# Crystals that contain indium: mean nearest-neighbour distance, bulk modulus, band gap and density

Below are the mean nearest-neighbour distance, bulk modulus, band gap and density for 7 crystals that contain indium. All values were calculated with PBE+D3(BJ) using GPAW 26.7.0.

```
crystal           mean nearest-neighbour distance (Å)  bulk modulus (GPa)  band gap (eV)  density (g/cm³)
InSbTeSe2 (R3m)                                2.8478                  39           0.28            6.350
GaInSeS (P-3m1)                                2.5119                  31           0.64            4.867
GaInS2 (R3m)                                   2.4452                  32           0.95            4.362
InN (wurtzite)                                 2.1641                 131           0.00            6.836
GaInS2 (P6_3mc)                                2.4450                  33           0.99            4.332
InTe (NiAs type)                               3.0990                  46           0.00            6.799
GaIn5Se5S (P3m1)                               2.6060                  29           0.32            5.343
```

In most cases, a crystal with a larger band gap has a lower density. Averaged over the 4 crystals that contain sulfur, the band gap is 0.72 eV, compared with 0.09 eV for the rest.